### On the formation energy and lattice parameter a of crystals of space group F-43m

The following table gathers calculated formation energy and lattice parameter a for 9 crystals of space group F-43m. The calculations were performed in SIESTA at the PW91 level.

| crystal | formation energy (eV/atom) | a (Å) |
|---|---|---|
| BaSrHfTiO6 | −3.39 | 8.1575 |
| AlNiCuPt | −0.44 | 5.9611 |
| LiMgAuSn | −0.41 | 6.7154 |
| AlNiCuAu | −0.21 | 6.0519 |
| InNiCuPd | −0.16 | 6.1897 |
| MgCdAuSn | −0.11 | 7.0418 |
| AlNiCuAg | −0.05 | 6.0403 |
| AlCoMo2 | −0.04 | 6.1018 |
| Nb2AlCo | 0.02 | 6.2964 |

Of the crystals in the table, BaSrHfTiO6 has the largest lattice parameter a, at 8.1575 Å, and AlNiCuPt the smallest, at 5.9611 Å. Knowing the lattice parameter a of a crystal in this set would tell one little about its formation energy. If one separates the 5 crystals that contain aluminium from the others, the mean lattice parameter a is 6.0903 Å in the first group and 7.0261 Å in the second.